## Calculated transverse speed of sound and lattice parameter a of crystals of the Cu3Au type

The table below lists the transverse speed of sound and lattice parameter a of 10 crystals of the Cu3Au type, as calculated with PET-OMAD-S in UPET. The mean atomic mass is not a calculated result. It follows directly from the chemical formula.

```
crystal	transverse speed of sound (km/s)	mean atomic mass (u)	a (Å)
Li3Cu	2.2	21.09	3.905
Mg3Sb	1.7	48.67	4.476
MgPd3	2.1	85.89	3.906
MgAg3	2.1	86.98	4.076
TiPd3	3.0	91.78	3.867
ScIn3	1.9	97.35	4.447
YIn3	2.0	108.34	4.563
InAg3	1.4	109.61	4.141
LaIn3	1.9	120.84	4.701
LaBi3	1.0	191.46	4.962
```

Looking at the transverse speed of sound column, TiPd3 stands at the top with 3.0 km/s, whereas LaBi3, at 1.0 km/s, has the lowest transverse speed of sound of the table. As a broad tendency, the crystals with a higher transverse speed of sound are the ones with a smaller lattice parameter a, though not in every case.

The tendency does not hold for YIn3 and InAg3. Here the crystal with the higher transverse speed of sound is YIn3 (2.0 km/s against 1.4 km/s), but the lattice parameter a of YIn3 (4.563 Å) is larger than that of InAg3 (4.141 Å). The series ScIn3 1.9 km/s, YIn3 2.0 km/s, LaIn3 1.9 km/s differs in a single element that descends one group, but along it the transverse speed of sound does not move consistently in either direction.